The table below lists the maximum atomic spin moment and degree of spin polarisation near the Fermi level of 10 crystals that contain scandium, calculated with PBE+D3(BJ) in VASP. The mean atomic mass column does not come from the calculations but from the chemical formula.

| crystal | structure | max. spin moment of an atom (μB) | degree of spin polarisation (%) | mean atomic mass (u) |
|---|---|---|---|---|
| ScVBr6 | P-31m | 1.82 | 100 | 71.92 |
| ScVCl6 | P-31m | 1.78 | 100 | 38.57 |
| ScVF6 | P-31m | 1.81 | 100 | 26.24 |
| ScVI6 | P-31m | 1.90 | 100 | 107.16 |
| ScVAs3I3 | Pm | 2.02 | 67 | 87.67 |
| ScVAs2I2 | Cm | 1.53 | 54 | 83.26 |
| ScCuPCl | R3m | 0.23 | 48 | 43.73 |
| Sc2CuSeS3 | P-6m2 | 0.15 | 44 | 46.94 |
| ScVSe2O2 | P-6m2 | 0.38 | 26 | 47.64 |
| ScCuAsCl | R3m | 0.25 | 19 | 54.72 |

Crystals with a larger maximum atomic spin moment mostly have a higher degree of spin polarisation near the Fermi level as well. This does not hold for ScVAs3I3 and ScVCl6. Although ScVAs3I3 has a larger maximum atomic spin moment, 2.02 μB against 1.78 μB, its degree of spin polarisation near the Fermi level of 67 % is lower than the 100 % of ScVCl6. If you separate the 7 crystals that contain vanadium from the others, the mean degree of spin polarisation near the Fermi level comes to 78 % for them and 37 % for the rest.